**Data brief: minimum direct gaps of crystals that contain silicon**

Below are minimum direct gaps of 10 crystals that contain silicon. None of the values is measured. They were computed in GPAW with PBE0@PBE. The geometries are PBE-relaxed. The mean atomic mass column needs no calculation. The formula alone fixes it.

```
crystal	structure	mean atomic mass (u)	minimum direct gap (eV)
SiCO4	C222_1	17	9.06
Si2N2O	Cmc2_1	20	7.14
SiC	R-3m	20	3.29
GeSiO3	cubic perovskite	30	4.31
Si2SnO6	C2	30	6.03
ZrSiGe2O8	Pmmm	33	3.85
Si7Sn	P-43m	39	1.28
HfSiGe2O8	Pmmm	40	4.00
Si3Ge5	P-43m	56	1.66
OsSi	P2_13	109	1.74
```

No crystal here exceeds SiCO4 in minimum direct gap, at 9.06 eV. None falls below Si7Sn, at 1.28 eV. The mean atomic mass and the minimum direct gap tend to move in opposite directions. Crystals with a higher mean atomic mass mostly have a smaller minimum direct gap. The trend fails for GeSiO3 and SiC. By mean atomic mass, GeSiO3 is ahead: 30 u against 20 u. By minimum direct gap, the result is larger for GeSiO3: 4.31 eV against 3.29 eV.